This report covers 7 point defects in crystals that contain boron. Their outward shift of the neighbours, maximum shift of a host atom and defect formation energy were obtained from PET-OMat-S calculations carried out with UPET.

<table>
<tr><th>crystal</th><th>crystal structure</th><th>defect</th><th>mean outward shift of neighbours (Å)</th><th>max. shift of a host atom (Å)</th><th>defect formation energy (eV)</th></tr>
<tr><td>ZnRuB4</td><td>Pmm2</td><td>B vacancy (site 2 of 2), cell of 23 atoms</td><td>-0.13</td><td>0.440</td><td>0.8</td></tr>
<tr><td>Mo3B2</td><td>P4/mbm</td><td>Mo vacancy (6-fold site), cell of 29 atoms</td><td>-0.03</td><td>0.066</td><td>2.1</td></tr>
<tr><td>MnB2</td><td>P6/mmm</td><td>Mn-on-B antisite, cell of 24 atoms</td><td>0.09</td><td>0.288</td><td>2.4</td></tr>
<tr><td>AlBSbAs</td><td>R3m</td><td>As vacancy, cell of 27 atoms</td><td>0.30</td><td>0.450</td><td>2.8</td></tr>
<tr><td>B2SeC</td><td>R3m</td><td>B vacancy (3-fold site), cell of 27 atoms</td><td>0.40</td><td>0.406</td><td>2.9</td></tr>
<tr><td>TiNbB2</td><td>Amm2</td><td>B vacancy (site 2 of 2), cell of 27 atoms</td><td>0.14</td><td>0.139</td><td>3.1</td></tr>
<tr><td>Mg3BN3</td><td>P4/mmm</td><td>Mg vacancy (4-fold site), cell of 55 atoms</td><td>0.10</td><td>0.131</td><td>4.1</td></tr>
</table>

Crystals with a larger outward shift of the neighbours tend to have a higher defect formation energy as well, though this is not a strict rule. An example that breaks the trend is the As vacancy in AlBSbAs, which has a larger outward shift of the neighbours than the Mg vacancy in Mg3BN3 (0.30 Å and 0.10 Å) but a defect formation energy that is lower (2.8 eV and 4.1 eV). The outward shift of the neighbours spans the range from -0.13 Å for the B vacancy in ZnRuB4 to 0.40 Å for the B vacancy in B2SeC. Each defect is neutral, and its energy is counted for atoms exchanged with the pure elements.